Table of transverse speed of sound, minimum optical phonon frequency and elastic constant C44 for crystals that contain hydrogen

For 7 crystals that contain hydrogen, the table gives the transverse speed of sound, minimum optical phonon frequency and elastic constant C44. The values come from calculations with PET-OMat-S, carried out in UPET 0.3.1.

\begin{tabular}{lrrrr}
\hline
crystal & structure & transverse speed of sound (km/s) & min. optical phonon at Γ (cm⁻¹) & C44 (GPa) \\
\hline
LuH2 & fluorite & 2.50 & 980 & 81 \\
LaHS & P4/nmm & 2.86 & 96 & 45 \\
SrTiCuH6 & F-43m & 2.62 & 134 & 30 \\
ThV2H2 & P6/mmm & 2.37 & 171 & 78 \\
LaH2 & fluorite & 2.46 & 796 & 47 \\
LiAu2H6 & P321 & 1.79 & -67 & 27 \\
NbH2 & fluorite & 3.37 & 1084 & 86 \\
\hline
\end{tabular}

The elastic constant C44 is highest for NbH2 (86 GPa). It is lowest for LiAu2H6 (27 GPa). Crystals with a higher minimum optical phonon frequency tend to have a higher elastic constant C44 as well. SrTiCuH6 and LaHS form an exception. The minimum optical phonon frequency of SrTiCuH6 (134 cm⁻¹) is higher than that of LaHS (96 cm⁻¹). Even so, the elastic constant C44 of SrTiCuH6 (30 GPa) is lower than that of LaHS (45 GPa).

By convention, the table reports imaginary phonon frequencies with a negative sign. Any negative entry therefore marks the structure as unstable in this form.